### Crystals that contain niobium: volume per atom, density of states near the Fermi level and formation energy

Below are the volume per atom, density of states near the Fermi level and formation energy of 17 crystals that contain niobium. They were calculated with Quantum ESPRESSO 7.5, using PBE. The mean atomic mass was not a result of the calculations. It followed directly from the formula.

```
crystal             volume per atom (Å³)  DOS within 0.2 eV of the Fermi level (states/eV per atom)  mean atomic mass (u)  formation energy (eV/atom)
SrNbAl2O6 (P4/mmm)                 10.14                                                       0.22                  33.0                       -2.50
Ti2NbCN2 (P3m1)                    10.18                                                       0.40                  38.1                       -1.31
NbCrCN (P4/mmm)                    10.23                                                       0.38                  42.7                       -0.48
Ti2NbN2 (R3m)                      11.65                                                       0.42                  43.3                       -1.35
TiNb2CN2 (P-6m2)                   10.79                                                       0.70                  45.6                       -0.93
Nb2CO (P-6m2)                      11.37                                                       0.12                  53.5                       -1.17
Sr2NbBiO6 (P4/mmm)                 15.57                                                       0.13                  57.3                       -2.25
TaNb2VC4 (R3m)                     10.70                                                       0.40                  58.2                       -0.57
Ti2NbGe6 (C222)                    16.21                                                       0.35                  69.4                       -0.40
NbV2In (Ama2)                      16.69                                                       1.30                  77.4                        0.11
NbCu (R-3m)                        15.42                                                       0.89                  78.2                        0.24
NbCu (WC type)                     15.42                                                       0.84                  78.2                        0.23
Nb3V3Ru2 (R3m)                     15.18                                                       0.66                  79.2                       -0.20
Nb3Ge (Cu3Au type)                 17.23                                                       0.93                  87.8                       -0.20
Nb2AgRu3 (R-3m)                    16.18                                                       1.65                  99.5                        0.27
TaNb2 (Fmmm)                       18.22                                                       1.46                 122.3                        0.00
NbW3 (Ama2)                        16.80                                                       0.66                 161.1                        0.07
```

- Crystals with a higher formation energy mostly had a higher density of states near the Fermi level as well.
- One exception was Ti2NbGe6: its formation energy was higher than that of Ti2NbN2 (-0.40 eV/atom against -1.35 eV/atom), yet its density of states near the Fermi level was lower (0.35 states/eV per atom against 0.42 states/eV per atom).
- Nb2AgRu3 had the highest density of states near the Fermi level in the table (1.65 states/eV per atom), and Nb2CO had the lowest density of states near the Fermi level (0.12 states/eV per atom).
- Of the entries, 3 contain oxygen. Their mean density of states near the Fermi level was 0.16 states/eV per atom, compared with 0.79 states/eV per atom for the others.